# Calculated band gaps of crystals that contain selenium

We calculated the band gaps of 7 crystals that contain selenium. The calculations used revPBE and were run in PySCF 2.15.1. These calculations start from structures relaxed with a different method, PBE. The mean atomic mass comes from the formula, not from the calculations.

```
crystal     structure  mean atomic mass (u)  band gap (eV)
Ca2SeSO6       Pmn2_1                 28.72           4.17
CaSeO3           Pnma                 33.41           4.15
Sc3CuSe2S3      P-62m                 50.28           1.39
Ca4SeCI2         C2/m                 63.14           1.04
Cd2SeS           R-3m                 83.96           0.00
EuSe        rock salt                115.47           0.15
Hg2Pb2Se3S         Pm                135.57           0.46
```

As a tendency, the mean atomic mass is lower in crystals whose band gap is larger. An exception to the trend: Hg2Pb2Se3S has a larger band gap than Cd2SeS (0.46 eV against 0.00 eV), but a higher mean atomic mass (135.57 u against 83.96 u). Ca2SeSO6 has the largest band gap in the table, 4.17 eV. Cd2SeS has the smallest, 0.00 eV.

Calculated with revPBE, band gaps tend to fall below measured values. Some of these crystals exist only on paper. The calculations do not show whether all of them can be made.